### Crystals that contain germanium: calculated shear modulus and effective electron mass

I ran rVV10 calculations in VASP for 6 crystals that contain germanium, and the table below gives the shear modulus and effective electron mass that came out of them.

| crystal | shear modulus (GPa) | electron mass (mₑ) |
|---|---|---|
| Ge4TeSe2S (Pm) | 13.46 | 0.23 |
| GeSe (Pnma) | 15.66 | 0.27 |
| GeSnO2 (P4mm) | 20.24 | 0.31 |
| Ge4SeS3 (R3m) | 23.21 | 0.35 |
| GeSnS2 (Pmn2_1) | 18.16 | 0.35 |
| Ge4Se3S (R3m) | 21.80 | 0.36 |

Of all the crystals in the table, Ge4SeS3 has the highest shear modulus, at 23.21 GPa, while Ge4TeSe2S has the lowest, at 13.46 GPa. The shear modulus and the effective electron mass broadly go together here, so that a higher shear modulus usually comes with a larger effective electron mass. GeSnO2 and GeSnS2 go against the trend. With a shear modulus of 20.24 GPa, GeSnO2 lies above GeSnS2 at 18.16 GPa, while its effective electron mass is smaller, at 0.31 mₑ against 0.35 mₑ.